Crystals that contain indium: bulk modulus and mean nearest-neighbour distance

Calculations with PET-OMat-S, performed in UPET 0.3.1, provide the bulk modulus and mean nearest-neighbour distance of 8 crystals that contain indium, which are shown in the table.

| crystal | structure | bulk modulus (GPa) | mean nearest-neighbour distance (Å) |
|---|---|---|---|
| La3In4Cl | I4/mcm | 50 | 3.0421 |
| InAuSb2 | P3m1 | 43 | 2.7476 |
| LiInCuAu | F-43m | 80 | 2.7459 |
| In4SbAsP2 | I-42m | 48 | 2.6444 |
| Al2In3As3P2 | R3m | 58 | 2.5184 |
| Sc4AlInN6 | Pm | 193 | 2.2062 |
| Al6InN7 | R-3m | 246 | 2.0662 |
| Al3InN4 | P4/mmm | 197 | 2.0112 |

A larger mean nearest-neighbour distance usually goes together with a lower bulk modulus in this table. A case that does not fit is that of La3In4Cl and InAuSb2. The mean nearest-neighbour distance is 3.0421 Å for La3In4Cl and 2.7476 Å for InAuSb2, and the bulk modulus is 50 GPa and 43 GPa, so the crystal with the larger mean nearest-neighbour distance here has the higher bulk modulus. The values of bulk modulus span the interval between InAuSb2, at 43 GPa, and Al6InN7, at 246 GPa.